# Mean nearest-neighbour distance, density of states near the Fermi level and density across elemental crystals

VASP 6.6.1 calculations at the rSCAN level gave the mean nearest-neighbour distance, density of states near the Fermi level and density of the 10 elemental crystals listed here.

| crystal | structure | mean nearest-neighbour distance (Å) | DOS within 0.2 eV of the Fermi level (states/eV per atom) | density (g/cm³) |
|---|---|---|---|---|
| Pt | bcc | 2.72 | 0.92 | 20.9 |
| Ru | hcp | 2.64 | 0.79 | 12.4 |
| Pd | hcp | 2.74 | 2.21 | 11.8 |
| Pb | hcp | 3.48 | 0.53 | 11.1 |
| Ni | fcc | 2.46 | 1.29 | 9.3 |
| Zn | hcp | 2.60 | 0.18 | 7.5 |
| In | I4/mmm | 3.28 | 0.42 | 7.2 |
| Zn | I-43d | 2.66 | 0.31 | 7.1 |
| Sn | diamond | 2.85 | 0.03 | 5.6 |
| Al | bcc | 2.76 | 0.39 | 2.8 |

Where the density of states near the Fermi level is higher, the density is mostly higher as well. One exception: Pd has a higher density of states near the Fermi level than Pt (2.21 states/eV per atom against 0.92 states/eV per atom), while its density is lower (11.8 g/cm³ against 20.9 g/cm³). Ni and Ru also deviate. The density of states near the Fermi level of Ni is higher (1.29 states/eV per atom against 0.79 states/eV per atom), but its density, 9.3 g/cm³, is lower than the 12.4 g/cm³ of Ru.